Using GPAW at the PBE level, we calculated the densities of states near the Fermi level of 19 crystals of space group P-6m2. The results are tabulated below. All structures were first relaxed with rev-vdW-DF2 and then used unchanged in the calculations. The mean atomic mass in the table is not a calculated result but follows directly from the chemical formula.

| crystal | mean atomic mass (u) | DOS within 0.2 eV of the Fermi level (states/eV per atom) |
|---|---|---|
| HfReSe2S2 | 97.8 | 0.404 |
| NbPF | 47.6 | 0.423 |
| Ga2SbCl | 74.2 | 0.238 |
| ReTeSe | 130.9 | 0.966 |
| WSbI | 144.2 | 0.924 |
| ReSnSe4 | 103.5 | 0.553 |
| NiBN2 | 24.4 | 0.433 |
| FeSbSe4 | 82.2 | 0.575 |
| TaWTe2Se2 | 129.7 | 0.521 |
| WAsI | 128.6 | 0.857 |
| VMoSe4 | 77.1 | 0.214 |
| PTeF | 59.2 | 0.440 |
| NbMoTe4 | 116.5 | 0.560 |
| VMoTe4 | 109.5 | 0.258 |
| TaSnTe2S2 | 103.2 | 0.535 |
| FeBN2 | 23.7 | 0.436 |
| ZrWSb2Cl2 | 98.2 | 0.485 |
| HgSnS2 | 95.9 | 0.171 |
| NbWTe2Se2 | 115.0 | 0.574 |

There is a broad tendency for a higher density of states near the Fermi level to go with a higher mean atomic mass. The tendency does not hold for FeBN2 and HgSnS2. The density of states near the Fermi level is 0.436 states/eV per atom for FeBN2 and 0.171 states/eV per atom for HgSnS2, while the mean atomic mass is 23.7 u and 95.9 u respectively, so the mean atomic mass of FeBN2 is lower. The comparison of FeSbSe4 with VMoTe4 also runs counter to the trend. With 0.575 states/eV per atom, FeSbSe4 has the higher density of states near the Fermi level (the value for VMoTe4 is 0.258 states/eV per atom), but its mean atomic mass of 82.2 u is lower than the 109.5 u obtained for VMoTe4. Of the crystals listed, ReTeSe has the highest density of states near the Fermi level (0.966 states/eV per atom) and HgSnS2 the lowest (0.171 states/eV per atom).